Each of the 6 crystals of space group P4/nmm that contain chlorine below is given with its band gap, lattice parameter c and volume per atom. These were calculated with r2SCAN in GPAW.

```
crystal  band gap (eV)   c (Å)  volume per atom (Å³)
SrClF            6.516  7.0111                 19.85
PbHCl            2.042  7.0941                 19.25
PbClF            3.858  7.2654                 20.36
CsCuCl2          1.912  9.4319                 27.63
CsLiCl2          5.938  9.4567                 28.43
CsAgCl2          2.810  9.8643                 31.63
```

Where the volume per atom is larger, the lattice parameter c is mostly larger as well. Compare SrClF and PbHCl. The volume per atom is larger for SrClF (19.85 Å³) than for PbHCl (19.25 Å³). The lattice parameter c is smaller for SrClF (7.0111 Å) than for PbHCl (7.0941 Å). Of these crystals, CsAgCl2 has the largest lattice parameter c, at 9.8643 Å. SrClF has the smallest lattice parameter c, at 7.0111 Å.